A table of calculated net spin moment per atom and volume per atom for crystals of four elements

The table lists the net spin moment per atom and volume per atom of 6 crystals of four elements, calculated with PBE+U in VASP 6.6.1.

| crystal | structure | net moment per atom (μB) | volume per atom (Å³) |
|---|---|---|---|
| Na2NiSbF7 | Imma | 0.00 | 14.5 |
| Co2PbSb3O8 | Ama2 | 0.00 | 16.1 |
| Ba4Mg3NiF16 | Cm | 0.08 | 15.1 |
| VCoCu2F7 | Imma | 0.09 | 13.0 |
| Na2NiP2O7 | C2/c | 0.17 | 13.4 |
| Cs4CaMn3F12 | R-3m | 0.25 | 19.0 |

The values gave no indication of a clear link between the volume per atom and the net spin moment per atom.